Summary of mean nearest-neighbour distance and surface energy for films with (111) faces

Listed below are 15 films with (111) faces together with their mean nearest-neighbour distance and surface energy. These values were obtained from PBEsol calculations in GPAW.

\begin{tabular}{lrrrr}
\hline
crystal & crystal structure & film & mean nearest-neighbour distance (Å) & surface energy (J/m²) \\
\hline
Te(111) & Pm-3m & 14.5 Å & 3.05 & 0.42 \\
Cs2GeI6(111) & Fm-3m & 13.1 Å & 3.02 & 0.07 \\
Au(111) & fcc & 16.5 Å & 2.90 & 0.97 \\
LiAl3(111) & Cu3Au type & 11.6 Å & 2.80 & 0.89 \\
TiAl3(111) & Cu3Au type & 4.6 Å & 2.73 & 1.43 \\
Rb2SbCl6(111) & Fm-3m & 5.8 Å & 2.70 & 0.06 \\
Al3Cu(111) & Cu3Au type & 6.7 Å & 2.69 & 0.90 \\
Ta(111) & bcc & 5.7 Å & 2.67 & 2.99 \\
Nb(111) & bcc & 6.7 Å & 2.65 & 2.68 \\
Rb2WCl6(111) & Fm-3m & 22.7 Å & 2.60 & 0.08 \\
Mo(111) & bcc & 4.5 Å & 2.45 & 3.33 \\
Li2S(111) & antifluorite & 6.6 Å & 2.43 & 0.38 \\
CaF2(111) & fluorite & 6.3 Å & 2.33 & 0.41 \\
CoSi2(111) & fluorite & 6.2 Å & 2.28 & 1.64 \\
Cu2O(111) & Pn-3m & 12.2 Å & 1.84 & 0.90 \\
\hline
\end{tabular}

Of the crystals in the table, Te(111) has the largest mean nearest-neighbour distance, at 3.05 Å, and Cu2O(111) has the smallest, at 1.84 Å. The mean nearest-neighbour distance and the surface energy of these crystals do not appear to be related in any clear way. A close match in mean nearest-neighbour distance does not imply a close match in surface energy. The mean nearest-neighbour distance of Al3Cu(111) is 2.69 Å and that of Nb(111) is 2.65 Å, while the corresponding surface energies are 0.90 J/m² and 2.68 J/m².